Table of maximum atomic spin moment and band gap for films that contain tungsten

The table lists 6 films that contain tungsten with their maximum atomic spin moment and band gap. All values were calculated with r2SCAN in the unnamed plane-wave code.

| crystal | crystal structure | film | max. spin moment of an atom (μB) | band gap (eV) |
|---|---|---|---|---|
| MnGa2Ni4W(100) | – | 8 Å, W at the surface | 3.564 | 0.000 |
| Nb2VWO8(010) | Cmm2 | 6.8 Å | 1.728 | 0.000 |
| NiWO4(010) | P2/c | 5.6 Å | 1.675 | 2.128 |
| CuWO4(001) | P2/c | 10.0 Å | 0.684 | 0.921 |
| Zr3VW2C6(11-20) | – | 9 Å, V at the surface | 0.623 | 0.000 |
| TiW3Si3Ge2(110) | – | 14 Å, Ti at the surface | 0.456 | 0.000 |

At the top of the range lies MnGa2Ni4W(100), with a maximum atomic spin moment of 3.564 μB. At the bottom lies TiW3Si3Ge2(110), with 0.456 μB. Knowing the maximum atomic spin moment of a crystal in this table does not tell us much about its band gap.